This page collects the band gaps of 16 crystals that contain rubidium, as calculated with r2SCAN in GPAW 26.7.0. For the structures, we used geometries relaxed with PBEsol. The mean atomic mass depends only on the formula, so it is not an outcome of the calculations.

```
crystal,structure,mean atomic mass (u),band gap (eV)
RbBe2BO3F2,R32,22.3,6.7
Rb2NaScF6,Fm-3m,35.3,7.9
RbLiS,P4/nmm,41.5,3.6
RbZnF3,cubic perovskite,41.6,4.6
RbScS2,R-3m,48.6,2.1
RbNiCl3,P6_3/mmc,50.1,2.2
RbYO2,R-3m,51.6,4.2
RbLiTa2O6,Fm-3m,55.0,2.7
Rb4PCl,P-6m2,68.0,0.5
Rb4PdPtC4,C2/m,69.1,1.5
RbAgS,P4/nmm,75.1,1.1
Rb2Pd3Se4,Fddd,89.6,1.1
Cs3Rb3I2BrCl3,Cmm2,91.3,4.7
RbMnTe2,I-4m2,98.9,0.0
RbW,CsCl type,134.7,0.0
RbW3,Fm-3m,159.2,0.0
```

Crystals with a higher mean atomic mass mostly show a smaller band gap, with some exceptions. Comparing Cs3Rb3I2BrCl3 and RbScS2 shows an exception. The mean atomic mass is higher for Cs3Rb3I2BrCl3 (91.3 u) than for RbScS2 (48.6 u). The band gap, however, is larger for Cs3Rb3I2BrCl3 (4.7 eV) than for RbScS2 (2.1 eV). Rb2Pd3Se4 and Cs3Rb3I2BrCl3 have almost the same mean atomic mass (89.6 u and 91.3 u), but their band gap differs clearly: 1.1 eV against 4.7 eV. Bear in mind that such calculations cannot tell us whether each of these crystals can be made, and some exist only on paper.